### Computed density of states near the Fermi level and outward shift of the neighbours for zinc vacancies

For 7 zinc vacancies, the density of states near the Fermi level and outward shift of the neighbours were calculated in GPAW 26.7.0 with PBEsol, and the table collects the results.

```
crystal,crystal structure,defect,DOS within 0.4 eV of the Fermi level (states/eV per atom),mean outward shift of neighbours (Å)
LiZn,CsCl type,"Zn vacancy, cell of 31 atoms",0.3,-0.14
SrZn13,Fm-3c,"Zn vacancy (12-fold site), cell of 27 atoms",0.2,-0.08
ScZn,CsCl type,"Zn vacancy, cell of 31 atoms",0.9,-0.06
ZnCu2PbS4,I-4,"Zn vacancy, cell of 31 atoms",0.4,-0.06
MgZn2,cubic Laves,"Zn vacancy, cell of 23 atoms",0.3,-0.07
NaZn13,Fm-3c,"Zn vacancy (12-fold site), cell of 27 atoms",0.2,-0.09
ZnAl2,P-3m1,"Zn vacancy, cell of 23 atoms",0.4,-0.04
```

The smallest outward shift of the neighbours in the table belonged to the Zn vacancy in LiZn (−0.14 Å), the largest to the Zn vacancy in ZnAl2 (−0.04 Å). On the whole, the density of states near the Fermi level rose with the outward shift of the neighbours, though not in every case. The Zn vacancy in SrZn13 and the Zn vacancy in LiZn went against this. The Zn vacancy in SrZn13 had the larger outward shift of the neighbours, −0.08 Å against −0.14 Å, but its density of states near the Fermi level, 0.2 states/eV per atom, was lower than the 0.3 states/eV per atom of the Zn vacancy in LiZn.